The table lists the lattice parameter a, density and lattice parameter b of 9 crystals of space group Imma that contain oxygen, as calculated with r2SCAN+rVV10 in the unnamed plane-wave code. The mean atomic mass is not a result of the calculations but follows from the chemical formula.

| crystal | mean atomic mass (u) | a (Å) | density (g/cm³) | b (Å) |
|---|---|---|---|---|
| ZnAlGaO4 | 32 | 5.747 | 5.5 | 5.8220 |
| Al3O4 | 21 | 5.474 | 3.6 | 6.0328 |
| ScZnAlO4 | 29 | 5.823 | 4.5 | 6.0452 |
| LiBiTeO6 | 49 | 7.256 | 5.3 | 7.3272 |
| LaYI2O2 | 86 | 5.709 | 5.7 | 5.7245 |
| ZnAlInO4 | 39 | 5.885 | 5.9 | 6.1028 |
| LaLuZr2O7 | 55 | 7.468 | 6.8 | 7.4854 |
| MgAlGaO4 | 26 | 5.755 | 4.5 | 5.8295 |
| LiWBiO6 | 55 | 7.329 | 5.8 | 7.3845 |

In most cases, the lattice parameter a is larger where the lattice parameter b is larger. One departure is seen for Al3O4, whose lattice parameter b of 6.0328 Å is larger than the 5.8220 Å of ZnAlGaO4, while its lattice parameter a of 5.474 Å is smaller than the 5.747 Å of ZnAlGaO4. Values of lattice parameter b extend from 5.7245 Å, calculated for LaYI2O2, up to 7.4854 Å, calculated for LaLuZr2O7. Crystals that contain aluminium, 5 in number, average 5.9665 Å in lattice parameter b, while the remaining crystals average 6.9804 Å.